Films with (100) faces: ionisation energy, electron affinity and minimum direct gap

I ran RPBE calculations in GPAW 26.7.0 for 16 films with (100) faces, and the table collects their ionisation energy, electron affinity and minimum direct gap. I used structures that had already been relaxed with PBEsol.

| crystal | crystal structure | film | ionisation energy (eV) | electron affinity (eV) | minimum direct gap (eV) |
|---|---|---|---|---|---|
| SiO2(100) | Pna2_1 | 5.1 Å | 8.26 | 2.5 | 5.759 |
| GeSnO4(100) | Cmmm | 12.9 Å | 7.70 | 7.0 | 0.779 |
| ZrO2(100) | – | 8 Å, O at the surface | 7.19 | 3.5 | 3.722 |
| ZnCl2(100) | Pna2_1 | 12.8 Å | 6.83 | 3.5 | 3.315 |
| AgIO4(100) | I-42m | 10.4 Å | 6.55 | 6.0 | 0.656 |
| Li2GeO3(100) | Cmc2_1 | 4.8 Å | 5.92 | 2.1 | 3.790 |
| Zn4CdSe4S(100) | Imm2 | 8.0 Å | 5.70 | 3.6 | 2.053 |
| HfO2(100) | P4_2/nmc | 10.7 Å | 5.50 | 1.7 | 3.848 |
| Zn6TeSe3S2(100) | C2 | 17.9 Å | 5.40 | 3.6 | 1.764 |
| In2SeS(100) | Pmn2_1 | 8.1 Å | 5.33 | 4.3 | 1.287 |
| GaInTe5(100) | I-4 | 11.9 Å | 5.26 | 4.2 | 1.060 |
| Cd4HgTe5(100) | I-4 | 5.1 Å | 5.05 | 3.2 | 1.934 |
| Sn2SeS(100) | Pmn2_1 | 8.2 Å | 4.96 | 3.9 | 1.061 |
| K2PtH4(100) | I4/mmm | 14.2 Å | 4.81 | 2.1 | 2.755 |
| Si5Ge2C3(100) | C2 | 15.3 Å | 4.49 | 4.1 | 0.507 |
| Si2Sn(100) | I4_1/amd | 6.1 Å, H-capped | 4.37 | 3.4 | 0.984 |

- The largest minimum direct gap in the table belongs to SiO2(100) (5.759 eV), the smallest to Si5Ge2C3(100) (0.507 eV).
- Sorting by minimum direct gap puts the crystals roughly, but not exactly, in order of falling electron affinity.
- Zn4CdSe4S(100) does not fit the trend. Compared with Si2Sn(100), its minimum direct gap is larger (2.053 eV against 0.984 eV), while its electron affinity is larger (3.6 eV against 3.4 eV).
- Of the entries, 3 contain tin. Their mean minimum direct gap is 0.941 eV, while the other crystals come to 2.496 eV.